### Calculated Poisson's ratio and lattice parameter a of crystals of the Cu3Au type that contain silver

Take 11 crystals of the Cu3Au type that contain silver. Their Poisson's ratio and lattice parameter a, as listed below, were obtained from PBE calculations in VASP. The mean atomic mass is given by the composition. The calculations do not produce it.

```
crystal  mean atomic mass (u)  Poisson's ratio   a (Å)
TiAg3                   92.87           0.4137  4.1639
AgAu3                  174.69           0.4133  4.1482
AgPb3                  182.37           0.3975  4.8467
HfAg3                  125.53           0.3929  4.2385
Ag3Ru                  106.17           0.3899  4.0655
Ag3Sn                  110.58           0.3811  4.2654
NiAg3                   95.58           0.3746  4.0034
Ag3Au                  130.15           0.3741  4.1442
ZnAg3                   97.25           0.3631  4.0878
AgPd3                  106.78           0.3608  3.9869
CoAg3                   95.64           0.3548  4.0402
```

The Poisson's ratio and the lattice parameter a tend to move together. A higher Poisson's ratio usually comes with a larger lattice parameter a. There can be exceptions. Not every pair follows this. For AgAu3, the Poisson's ratio is 0.4133, above the 0.3811 of Ag3Sn. But the lattice parameter a of AgAu3 is 4.1482 Å, which is smaller than the 4.2654 Å of Ag3Sn. TiAg3 has the highest Poisson's ratio here, 0.4137. CoAg3 has the lowest, 0.3548.